# Computed outward shift of the neighbours, defect formation energy and gap between filled and empty levels across point defects in crystals that contain oxygen

Below are the outward shift of the neighbours, defect formation energy and gap between filled and empty levels of 11 point defects in crystals that contain oxygen. All values come from PBE calculations run in Quantum ESPRESSO.

```
crystal     crystal structure                                                              defect  mean outward shift of neighbours (Å)  defect formation energy (eV)  gap between filled and empty levels (eV)
Si3GeO8                  Cmmm                           O vacancy (site 1 of 3), cell of 23 atoms                                 −0.06                           4.9                                       2.9
HfO2                 P4_2/nmc  O vacancy, +1% biaxial strain in the (001) plane, cell of 23 atoms                                 −0.06                           0.9                                       1.4
InAgO2                   R-3m                                         O vacancy, cell of 27 atoms                                 −0.14                           2.9                                       1.0
MgZn3Cd2O6               P3m1                   Mg-on-Zn antisite (site 2 of 3), cell of 36 atoms                                 −0.01                          −2.4                                       0.4
Zr2HfTiO8                Cmm2                           O vacancy (site 4 of 4), cell of 23 atoms                                 −0.06                           6.4                                       0.3
PbSbBrO2                 I4mm                                        Sb vacancy, cell of 24 atoms                                  0.44                           3.9                                       0.0
BaSrTi2O6                 R3m                          Ti vacancy (site 1 of 2), cell of 29 atoms                                  0.31                          14.3                                       0.0
ZrHf2TiO8                  Pm                          Hf vacancy (site 1 of 2), cell of 23 atoms                                  0.17                          15.9                                       0.0
LiTa2AgO6                  R3                                        Ag vacancy, cell of 39 atoms                                 −0.01                           0.3                                       0.0
GaInCu2O4               P-3m1                                        In vacancy, cell of 31 atoms                                  0.13                           5.2                                       0.0
AlGaO3                    R3c                                        Ga vacancy, cell of 39 atoms                                  0.16                           8.4                                       0.0
```

For outward shift of the neighbours, the range runs from −0.14 Å for the O vacancy in InAgO2 up to 0.44 Å for the Sb vacancy in PbSbBrO2. As a rule, a larger outward shift of the neighbours goes along with a smaller gap between filled and empty levels in this table. For the O vacancy in Si3GeO8 and the O vacancy in InAgO2, things go the other way: the O vacancy in Si3GeO8 leads in outward shift of the neighbours with −0.06 Å against −0.14 Å, but its gap between filled and empty levels is larger, at 2.9 eV compared with 1.0 eV.